**Computed densities of states near the Fermi level for crystals that contain tin**

Using r2SCAN in VASP 6.6.1, we calculated the densities of states near the Fermi level of 11 crystals that contain tin, and the results are listed below. The geometries come from an earlier relaxation with PBE. Unlike the other columns, the mean atomic mass comes straight from the formula rather than from the calculations.

| crystal | structure | mean atomic mass (u) | DOS within 0.2 eV of the Fermi level (states/eV per atom) |
|---|---|---|---|
| AgAu2Sn | F-43m | 155 | 0.27 |
| TaSnPbC | P3m1 | 130 | 0.59 |
| Zn3Pt3SnSb | Pmm2 | 128 | 0.27 |
| TiWSnTe6 | Cm | 124 | 0.44 |
| MnSnTe3 | R3 | 111 | 0.47 |
| InNi3Sn3 | Cm | 92 | 0.47 |
| NiCuSn | I4/mmm | 80 | 0.42 |
| Zn4SnSe5 | R-3m | 78 | 0.12 |
| CuSnP2 | I-42d | 61 | 0.52 |
| ScMn5Sn2C2 | I4/mmm | 58 | 0.47 |
| Si2GeSnC2 | Imm2 | 45 | 0.26 |

The table spans density of states near the Fermi level values from 0.12 states/eV per atom for Zn4SnSe5 up to 0.59 states/eV per atom for TaSnPbC. For these crystals, density of states near the Fermi level and mean atomic mass do not follow each other in any clear way.